**Table of density and mean nearest-neighbour distance for crystals of space group P2/m that contain tin**

The calculations used PBEsol as implemented in VASP 6.6.1. They were carried out for 11 crystals of space group P2/m that contain tin. The table gives the resulting density and mean nearest-neighbour distance. Unlike the other columns, the mean atomic mass is fixed by the formula.

```
crystal        mean atomic mass (u)  density (g/cm³)  mean nearest-neighbour distance (Å)
TaPt2SnTe8                   142.55              8.8                                 2.75
Mg4ZnSnO6                     31.44              4.9                                 2.12
PtSnS4                        73.67              6.2                                 2.41
CuAgAu2Sn4                   130.02             10.1                                 2.73
CoNi2AuSn4                   106.02              9.8                                 2.54
Sn8SeS7                       78.32              5.4                                 2.87
Si3Sn                         50.74              3.6                                 2.41
CrCoSn2                       87.09              8.2                                 2.62
SnPbPBr                      109.20              6.6                                 2.91
Co2NiAuSn4                   106.05              9.9                                 2.55
Sr4ZrHf2SnO12                 55.47              6.8                                 2.15
```

Sorted by mean nearest-neighbour distance, the table starts with Mg4ZnSnO6 at 2.12 Å. It ends with SnPbPBr at 2.91 Å. The table shows a tendency. A larger mean nearest-neighbour distance usually comes with a higher mean atomic mass. Compare Sn8SeS7 with Co2NiAuSn4. Sn8SeS7 has the larger mean nearest-neighbour distance of the two, 2.87 Å against 2.55 Å. Its mean atomic mass is still lower, 78.32 u against 106.05 u. This pair is an exception.